**Calculated density, volume per atom and formation energy of crystals that contain germanium**

For 9 crystals that contain germanium, the density, volume per atom and formation energy were determined by calculation. The method was LDA and the code was VASP. The mean atomic mass listed in the table is obtained from the composition alone and not from the calculations.

```
crystal                density (g/cm³)  volume per atom (Å³)  mean atomic mass (u)  formation energy (eV/atom)
Mg2ZrGeO6 (R3)                   4.996                 10.25                 30.85                      −3.001
HfPtGe (half-Heusler)           13.281                 18.60                148.73                      −1.015
Si4GePbN8 (R3m)                  6.279                  9.52                 36.02                      −0.641
NiPtSiGe (Pmn2_1)               10.622                 13.85                 88.62                      −0.529
VNi3Si3Ge (Pm)                   6.516                 12.23                 47.99                      −0.414
NiGe (Pnma)                      8.534                 12.78                 65.66                      −0.393
Ge2SeS (R3m)                     5.293                 20.10                 64.07                      −0.288
Fe2Ni4SiGe (P4/mmm)              8.737                 10.62                 55.90                      −0.278
Cu2Ge (P-62m)                    8.315                 13.29                 66.57                       0.155
```

Of the crystals considered, Ge2SeS has the largest volume per atom, at 20.10 Å³, whereas Si4GePbN8 has the smallest, at 9.52 Å³. A larger volume per atom is, for the most part, accompanied by a higher mean atomic mass. One exception is Ge2SeS relative to NiPtSiGe. The volume per atom is 20.10 Å³ for Ge2SeS and 13.85 Å³ for NiPtSiGe, but the mean atomic mass of Ge2SeS, 64.07 u, is lower than the 88.62 u of NiPtSiGe. Among the 4 crystals that contain silicon, the mean volume per atom is 11.55 Å³. The remaining crystals have a mean of 15.00 Å³.

With LDA, volumes are typically underestimated by a small margin, leading to slightly high densities.